On the maximum shift of a host atom and defect formation energy of point defects in crystals that contain lead

Calculated values of the maximum shift of a host atom and defect formation energy are given below for 10 point defects in crystals that contain lead. They were obtained with PET-OMAD-S, using UPET 0.3.1.

| crystal | crystal structure | defect | max. shift of a host atom (Å) | defect formation energy (eV) |
|---|---|---|---|---|
| Mg4PbAs2P2 | P4/mmm | Pb-on-As antisite (8-fold site), cell of 36 atoms | 0.708 | 1.82 |
| YPbPS | P4/mmm | S interstitial, cell of 33 atoms | 0.431 | 0.98 |
| Si14GePb | P-42m | Cu interstitial, cell of 33 atoms | 0.152 | 1.39 |
| Pb4TeSeS2 | C2/m | Te vacancy, cell of 31 atoms | 0.297 | 1.93 |
| SnPbSe2 | Cm | Sn vacancy (site 1 of 3), cell of 23 atoms | 0.125 | 1.00 |
| YPbPSe | P4/mmm | Y interstitial, cell of 33 atoms | 0.625 | 1.55 |
| PdPb2 | I4/mcm | Pd vacancy, cell of 23 atoms | 0.037 | 0.04 |
| Pb2SeS | R-3m | S interstitial, cell of 29 atoms | 0.997 | 1.15 |
| SiPb2Se4 | P2_1/c | Si vacancy, cell of 27 atoms | 2.864 | 2.88 |
| Pb4Te3Se | R-3m | Se-on-Te antisite (site 2 of 2), cell of 32 atoms | 0.104 | -0.26 |

As a rule, though not without exceptions, the crystals with the larger maximum shifts of a host atom are also those with the higher defect formation energies. An exception is provided by the S interstitial in Pb2SeS and the Te vacancy in Pb4TeSeS2. The maximum shift of a host atom is larger for the S interstitial in Pb2SeS, at 0.997 Å compared with 0.297 Å, yet the defect formation energy of the S interstitial in Pb2SeS is lower, at 1.15 eV compared with 1.93 eV. Of all entries, the maximum shift of a host atom of the Si vacancy in SiPb2Se4 is the largest, with 2.864 Å. The maximum shift of a host atom of the Pd vacancy in PdPb2 is the smallest, with 0.037 Å.

The defect energies refer to neutral defects, with atoms exchanged with the pure elements.